Calculated work function and density of states near the Fermi level of films with (001) faces

The table lists 15 films with (001) faces with their work function and density of states near the Fermi level. All values were calculated with r2SCAN+rVV10 in VASP. Before these calculations, the structures had been relaxed with r2SCAN.

| crystal | crystal structure | film | work function (eV) | DOS within 0.2 eV of the Fermi level (states/eV per atom) |
|---|---|---|---|---|
| ThN(001) | rock salt | 5.1 Å | 3.394 | 1.015 |
| Pt2Mo(001) | Immm | 16.5 Å | 5.558 | 0.766 |
| CaBi2(001) | Cmcm | 11.3 Å | 3.961 | 0.633 |
| Ni2Cu5(001) | C2/m | 14.9 Å | 4.737 | 0.597 |
| Ti2VN3(001) | I4/mmm | 12.5 Å | 3.134 | 0.514 |
| Cd(001) | I4/mmm | 13.1 Å | 3.892 | 0.430 |
| NiGe(001) | Pnma | 11.5 Å | 4.562 | 0.425 |
| TiSi2(001) | Cmcm | 5.3 Å | 4.575 | 0.424 |
| YSe(001) | rock salt | 14.2 Å | 2.827 | 0.395 |
| Sr2VO4(001) | I4/mmm | 12.6 Å | 2.005 | 0.335 |
| MoO2(001) | Fd-3m | 4.1 Å | 5.053 | 0.293 |
| NiB(001) | Cmcm | 10.4 Å | 5.346 | 0.270 |
| PtSi(001) | Pnma | 11.8 Å | 4.897 | 0.261 |
| LiTiO2(001) | I4_1/amd | 8.4 Å | 2.294 | 0.230 |
| YAs(001) | rock salt | 23.0 Å | 4.103 | 0.057 |

Here the density of states near the Fermi level and the work function seem unrelated. Neither tracks the other in a clear way. The work function is largest for Pt2Mo(001) (5.558 eV) and smallest for Sr2VO4(001) (2.005 eV). The 3 crystals that contain oxygen have a mean work function of 3.117 eV. The others have a mean of 4.249 eV.